### A table of minimum optical phonon frequency and elastic constant C13 for crystals of three elements

The table below lists minimum optical phonon frequency and elastic constant C13 for 17 crystals of three elements. All values were calculated with EAM in LAMMPS.

| crystal | structure | min. optical phonon at Γ (cm⁻¹) | C13 (GPa) |
|---|---|---|---|
| Fe2CoNi5 | P4/mmm | 112 | 139.02 |
| Al2CuPt | P-3m1 | 109 | 62.61 |
| TiFePd6 | P4/mmm | 94 | 152.27 |
| Zr2TiAl | P4/mmm | 91 | 82.12 |
| CoNi2Cu | P3m1 | 86 | 73.67 |
| MgAuPd6 | P4/mmm | 86 | 139.66 |
| Fe2Ni9Pt | P-3m1 | 85 | 103.49 |
| Fe4Co3Ni | P4/mmm | 78 | 158.42 |
| Co3Ni2Pt | I4_1/amd | 75 | 168.36 |
| NiCuMo | P3m1 | 66 | 54.83 |
| CoNiPt2 | P3m1 | 61 | 161.62 |
| Co2NiCu3 | P-3m1 | 61 | 80.83 |
| Co2Ni2Pt | R-3m | 58 | 116.12 |
| Al4NiPt | I422 | 52 | 44.25 |
| Fe5Ni2Pt3 | P4/mmm | 49 | 173.86 |
| CoNi3Ag4 | R3m | 35 | 89.35 |
| Ni2Cu3Ag3 | P-6m2 | −55 | 67.71 |

We find no clear connection between the minimum optical phonon frequency and the elastic constant C13 in this set. The 13 crystals that contain nickel have a mean minimum optical phonon frequency of 59 cm⁻¹, compared with 95 cm⁻¹ for the rest. In this set, the minimum optical phonon frequency spans −55 cm⁻¹ (Ni2Cu3Ag3) to 112 cm⁻¹ (Fe2CoNi5). Negative entries in the table of phonon frequencies stand for imaginary frequencies. Where they occur, the structure is not stable in the form considered.